Calculated values of basal-plane phonon-limited resistivity at 300 K, elastic constant C44, lattice parameter a and Young's modulus for crystals of space group P4/mbm that contain silicon

Using the unnamed code, we computed the basal-plane phonon-limited resistivity at 300 K, elastic constant C44, lattice parameter a and Young's modulus of 8 crystals of space group P4/mbm that contain silicon at the PBEsol level. The results are listed in the table.

<table>
<tr><th>crystal</th><th>basal-plane phonon-limited resistivity at 300 K (μΩ cm)</th><th>C44 (GPa)</th><th>a (Å)</th><th>Young's modulus (GPa)</th></tr>
<tr><td>Zr2TiSi2</td><td>45</td><td>128.0</td><td>6.816</td><td>242</td></tr>
<tr><td>Zr2NbSi2</td><td>13</td><td>129.3</td><td>6.841</td><td>272</td></tr>
<tr><td>Ti2TaSi2</td><td>19</td><td>132.9</td><td>6.662</td><td>296</td></tr>
<tr><td>Zr2TaSi2</td><td>14</td><td>134.8</td><td>6.826</td><td>281</td></tr>
<tr><td>Ti2WSi2</td><td>30</td><td>145.2</td><td>6.497</td><td>311</td></tr>
<tr><td>Zr2WSi2</td><td>35</td><td>145.8</td><td>6.667</td><td>298</td></tr>
<tr><td>TiNb2Si2</td><td>32</td><td>150.5</td><td>6.636</td><td>323</td></tr>
<tr><td>TiTa2Si2</td><td>29</td><td>158.9</td><td>6.603</td><td>335</td></tr>
</table>

The lattice parameter a ranges from 6.497 Å for Ti2WSi2 to 6.841 Å for Zr2NbSi2. For the majority of entries, a crystal whose lattice parameter a is larger than that of another has a lower Young's modulus. For Zr2NbSi2 and Zr2TiSi2 the trend is reversed: Zr2NbSi2 has the larger lattice parameter a of the two (6.841 Å against 6.816 Å), while its Young's modulus is higher (272 GPa against 242 GPa). A mean lattice parameter a of 6.787 Å is found for the 4 crystals that contain zirconium, and one of 6.599 Å for all others.